Computed shear modulus and volume per atom for a set of crystals that contain germanium

For 12 crystals that contain germanium, the shear modulus and volume per atom were calculated with PBE+D3, using CP2K. The results are given in the table below.

```
crystal	structure	shear modulus (GPa)	volume per atom (Å³)
GaGeSn2	Cm	19	23.597
GeSn3C2	Imm2	55	20.217
SiGe2SnO8	Pmmm	120	10.054
GeC	zinc blende	152	12.168
Ge5Pb	C2/m	29	26.515
GeSn2Sb	Cm	21	26.405
GePb3C2	Imm2	31	22.921
GeSeS	P3m1	22	21.638
SiGeO4	Pmmm	154	8.879
ZnGeN2	R3m	72	11.928
Al2GePbI2	P3m1	9	29.208
Ge9Sn	Imm2	40	25.051
```

The shear modulus ranges from 9 GPa for Al2GePbI2 to 154 GPa for SiGeO4. In most cases, a larger volume per atom goes together with a lower shear modulus. Compare Ge5Pb and GaGeSn2: the volume per atom is larger for Ge5Pb (26.515 Å³ as opposed to 23.597 Å³), yet the shear modulus of Ge5Pb is higher, at 29 GPa against 19 GPa. Ge9Sn and GeSeS likewise go against the tendency. With a volume per atom of 25.051 Å³, Ge9Sn is above GeSeS at 21.638 Å³. Even so, the shear modulus of Ge9Sn is higher: 40 GPa against 22 GPa. Of the crystals in the table, 3 contain lead. Their mean shear modulus is 23 GPa, while the remaining crystals average 73 GPa.